The table below lists the change in volume per atom, distance to the site's neighbours and maximum gap near the Fermi level of 8 point defects in crystals that contain sulfur, all calculated with rVV10 in the unnamed plane-wave code.

```
crystal     crystal structure                      defect  change in volume (%)  mean distance to neighbours (Å)  max. gap near the Fermi level (eV)
HfS2                CdI2 type  Er-doped, cell of 27 atoms                  0.41                           2.6902                               0.612
Sb2S3                    Pnma  As-doped, cell of 40 atoms                  0.28                           2.7577                               0.922
SnS2                   P6_3mc                      25% Hf                 -0.60                           2.5804                               0.893
MoS2                 P6_3/mmc  Se-doped, cell of 24 atoms                  1.00                           2.5610                               0.808
Ge8Se7S                    Pm  Br-doped, cell of 32 atoms                 -0.04                           2.9407                               0.792
WS2                  P6_3/mmc  Er-doped, cell of 24 atoms                  3.66                           2.5934                               0.236
GeSnS3                 P2_1/c  Bi-doped, cell of 40 atoms                  2.11                           2.7584                               0.517
Zr2Sn2SeS7               P3m1                    3.57% Br                  0.50                           2.8471                               0.244
```

The change in volume per atom ranges from -0.60 % for SnS2 with 25% Hf up to 3.66 % for Er-doped WS2. Crystals with a larger change in volume per atom mostly have a smaller maximum gap near the Fermi level. Not every pair follows this. Although Se-doped MoS2 has a larger change in volume per atom than Er-doped HfS2 (1.00 % against 0.41 %), its maximum gap near the Fermi level is larger (0.808 eV against 0.612 eV).